Elastic constant C11, electronic permittivity and birefringence for a set of crystals that contain silver

The values in the table below are the elastic constant C11, electronic permittivity and birefringence of 13 crystals that contain silver, calculated with PBEsol using VASP.

```
crystal             structure  C11 (GPa)  electronic relative permittivity  birefringence, extraordinary less ordinary index
NaAgBr2                  R-3m         48                               4.1                                             −0.09
Cs2AgBiCl6              Fm-3m         49                               4.5                                              0.00
BaMgAg2P2O8             P-3m1        171                               3.6                                              0.00
Cs2YAgCl6               Fm-3m         45                               3.3                                              0.00
TaAgO3       cubic perovskite        457                               6.7                                              0.00
Cs2InAgF6               Fm-3m         68                               2.7                                              0.00
AlAgO2               P6_3/mmc        303                               6.0                                             −0.17
NaAgBr2                P4/mmm         51                               4.7                                              0.00
YAgO2                P6_3/mmc        178                               5.1                                             −0.08
LaAgO2                   R-3m        154                               4.9                                             −0.08
AgPN2                   I-42d        300                               6.2                                             −0.07
Zn2AlAgS4               I-42m        100                               6.2                                             −0.02
K2AgI3                  P-3m1         23                               3.9                                             −0.12
```

No crystal in the table has an elastic constant C11 above that of TaAgO3, which is 457 GPa, or below that of K2AgI3, which is 23 GPa. The elastic constant C11 and the electronic permittivity broadly go together here, so that a higher elastic constant C11 usually comes with a higher electronic permittivity. BaMgAg2P2O8 and NaAgBr2 (P4/mmm) go against the trend. With an elastic constant C11 of 171 GPa, BaMgAg2P2O8 lies above NaAgBr2 (P4/mmm) at 51 GPa, while its electronic permittivity is lower, at 3.6 against 4.7. Averaged over the 5 crystals that contain oxygen, the elastic constant C11 is 253 GPa, compared with 86 GPa for the rest.